**On the work function and density of states near the Fermi level of films with (010) faces**

The table below lists the work function and density of states near the Fermi level of 13 films with (010) faces, as they were calculated with PBE in VASP.

| crystal | crystal structure | film | work function (eV) | DOS within 0.2 eV of the Fermi level (states/eV per atom) |
|---|---|---|---|---|
| Ba5CaAl4Si4(010) | – | 10 Å, Ca at the surface | 2.828 | 0.641 |
| ZrTiSi4(010) | P2_1/m | 5.4 Å | 4.301 | 0.534 |
| PdSn(010) | – | 8 Å, Pd at the surface | 4.323 | 0.449 |
| AlNiCu(010) | – | 7 Å, Al at the surface | 4.469 | 0.502 |
| WSiGe(010) | Pmmn | 16.1 Å | 4.495 | 0.565 |
| NiPdSiGe(010) | P2_1/m | 5.2 Å | 4.509 | 0.412 |
| Ta3W5Mo2(010) | – | 12 Å, Mo at the surface | 4.541 | 0.679 |
| Ta6CN5(010) | Amm2 | 13.7 Å | 4.578 | 0.320 |
| NbW(010) | Cmmm | 18.2 Å | 4.611 | 0.767 |
| AlNi2As(010) | Pmc2_1 | 11.4 Å | 4.671 | 0.509 |
| Nb2WMo2(010) | Fmm2 | 6.8 Å | 4.675 | 1.012 |
| CoAgAs4(010) | P2_1/c | 6.0 Å | 4.688 | 0.272 |
| NiPd2IrGe2(010) | P2_1/m | 5.7 Å | 4.806 | 0.580 |

No clear relation between the work function and the density of states near the Fermi level appeared in this table.